**Computed density of states near the Fermi level, maximum atomic spin moment and change in volume per atom for a set of point defects in crystals that contain vanadium**

Listed in the table are the density of states near the Fermi level, maximum atomic spin moment and change in volume per atom of 9 point defects in crystals that contain vanadium, computed with r2SCAN using the unnamed code.

| crystal | crystal structure | defect | DOS within 0.4 eV of the Fermi level (states/eV per atom) | max. spin moment of an atom (μB) | change in volume (%) |
|---|---|---|---|---|---|
| Sr2VO4 | I4/mmm | Bi-doped, cell of 35 atoms | 0.20 | 0.585 | 6.7 |
| HfTi2VO8 | Cmm2 | Ga-doped, cell of 24 atoms | 0.03 | 0.784 | 1.0 |
| VO2 | rutile | 6.25% Se | 0.20 | 1.137 | 13.9 |
| VPt3 | I4/mmm | 16.7% Au | 0.74 | 1.507 | 2.0 |
| V2O3 | R-3c | Cd-doped, cell of 40 atoms | 0.41 | 1.717 | 1.4 |
| Ti2VPt | Heusler | Zn-doped, cell of 32 atoms | 0.77 | 1.932 | 0.4 |
| Ti3VAl2C2 | P3m1 | Mn-doped, cell of 32 atoms | 0.41 | 2.902 | -0.7 |
| V2CoNiSi2 | P-4m2 | Cr-doped, cell of 24 atoms | 0.48 | 3.092 | 0.1 |
| VRu | CsCl type | Mn-doped, cell of 32 atoms | 0.95 | 3.884 | 1.0 |

Crystals with a higher density of states near the Fermi level tend to have a larger maximum atomic spin moment as well, although the trend is not strict. One exception is worth pointing out: VPt3 with 16.7% Au has a higher density of states near the Fermi level than Mn-doped Ti3VAl2C2 (0.74 states/eV per atom against 0.41 states/eV per atom), but its maximum atomic spin moment is smaller, 1.507 μB compared with 2.902 μB. It helps to split the table in two. Of the crystals, 4 contain oxygen, and their mean density of states near the Fermi level is 0.21 states/eV per atom, whereas the other crystals have a mean of 0.67 states/eV per atom. At one end of the range is Mn-doped VRu, whose density of states near the Fermi level is highest in the table at 0.95 states/eV per atom, and at the other end is Ga-doped HfTi2VO8, whose density of states near the Fermi level is lowest, at 0.03 states/eV per atom.